# Shear modulus, formation energy and transverse speed of sound of crystals of three elements

This table covers 13 crystals of three elements. Their shear modulus, formation energy and transverse speed of sound were calculated in UPET at the PET-OMAD-S level.

```
crystal	shear modulus (GPa)	formation energy (eV/atom)	transverse speed of sound (km/s)
HfTa2C3 (I4/mmm)	163	-0.825	3.4
NbWC (Pmn2_1)	128	-0.353	3.2
HfSnS4 (Imma)	29	-0.970	2.4
LiIn2Ir (Heusler)	38	-0.325	1.9
Pb2SeS (Fd-3m)	24	-0.537	1.7
Cs3RbBr4 (Pm-3m)	6	-1.873	1.3
In5Sb4As (R3m)	21	-0.086	1.9
GaBP2 (P3m1)	66	-0.164	4.2
InPt4Sb (C2/m)	32	-0.236	1.5
ScInN2 (Pmc2_1)	42	-0.892	2.8
VW4Si10 (I4/mmm)	164	-0.464	4.3
HgCdTe2 (P-4m2)	11	-0.254	1.3
K4H3Br (Pm-3m)	9	-0.568	2.3
```

As the transverse speed of sound rises, the shear modulus mostly rises too, though not in every case. Despite a transverse speed of sound of 2.3 km/s, higher than the 1.5 km/s of InPt4Sb, K4H3Br has a shear modulus of 9 GPa, which is lower than the 32 GPa of InPt4Sb.